For 8 crystals of space group P-4m2 that contain phosphorus, band gap and volume per atom were calculated with PBEsol using VASP. The results are listed below. The mean atomic mass column is derived from the formula and was not calculated.

| crystal | band gap (eV) | mean atomic mass (u) | volume per atom (Å³) |
|---|---|---|---|
| AlSbP2 | 0.0 | 52.7 | 24.46 |
| CdSnP2 | 0.0 | 73.3 | 25.07 |
| AlPN2 | 0.0 | 21.5 | 10.56 |
| KBaInP2 | 0.0 | 70.6 | 37.54 |
| In3AgP2Se2 | 0.0 | 84.0 | 26.34 |
| RbTiCuP2 | 0.8 | 51.8 | 24.63 |
| Ga6AsP5 | 1.3 | 54.0 | 20.49 |
| Al3GaAs2P2 | 1.4 | 45.3 | 21.58 |

At the top of the volume per atom range is KBaInP2 with 37.54 Å³. At the bottom is AlPN2 with 10.56 Å³. In most pairs of crystals, the one with the higher mean atomic mass also has the larger volume per atom. Ga6AsP5 and RbTiCuP2 do not fit this pattern. Mean atomic mass is higher for Ga6AsP5 (54.0 u against 51.8 u), while its volume per atom is smaller (20.49 Å³ against 24.63 Å³). Mean volume per atom is 18.87 Å³ for the 3 crystals that contain aluminium and 26.81 Å³ for the rest.